Calculated mean nearest-neighbour distance, minimum optical phonon frequency and maximum zone-centre phonon frequency without LO shift of crystals of space group Pmm2 that contain hafnium

The table lists the mean nearest-neighbour distance, minimum optical phonon frequency and maximum zone-centre phonon frequency without LO shift of 9 crystals of space group Pmm2 that contain hafnium, calculated with PET-OMat-S in UPET. The mean atomic mass is taken from the formula rather than from the calculations.

| crystal | mean nearest-neighbour distance (Å) | min. optical phonon at Γ (cm⁻¹) | mean atomic mass (u) | max. phonon at Γ, no LO shift (cm⁻¹) |
|---|---|---|---|---|
| HfTiCuSb3 | 2.84 | 65.06 | 109.2 | 222 |
| HfTiCuBi3 | 2.93 | 48.97 | 152.8 | 193 |
| ZrHf3 | 3.14 | 68.65 | 156.7 | 142 |
| HfTiCuP3 | 2.53 | 63.51 | 63.8 | 323 |
| Zr2HfSnO8 | 2.06 | -65.34 | 50.6 | 653 |
| Hf3Ta5N8 | 2.22 | 84.19 | 97.0 | 655 |
| HfTiCuAs3 | 2.65 | 65.20 | 85.8 | 249 |
| Hf4Ta3VSi8 | 2.62 | -58.84 | 95.8 | 386 |
| YHf2Nb | 3.06 | -38.34 | 134.7 | 156 |

At 655 cm⁻¹, the maximum zone-centre phonon frequency without LO shift of Hf3Ta5N8 is the highest in the table. The lowest is that of ZrHf3, at 142 cm⁻¹. Across the table, the maximum zone-centre phonon frequency without LO shift tends to be lower in crystals whose mean nearest-neighbour distance is larger. Hf3Ta5N8 and Zr2HfSnO8 go against this tendency. The mean nearest-neighbour distance of Hf3Ta5N8 is larger (2.22 Å against 2.06 Å), yet its maximum zone-centre phonon frequency without LO shift is higher: 655 cm⁻¹ against 653 cm⁻¹. The series HfTiCuP3 323 cm⁻¹, HfTiCuAs3 249 cm⁻¹, HfTiCuSb3 222 cm⁻¹, HfTiCuBi3 193 cm⁻¹ shows the maximum zone-centre phonon frequency without LO shift falling at every step down the group. The phonon frequencies below follow the usual convention: a negative value marks an imaginary frequency, which means the structure is unstable in this form.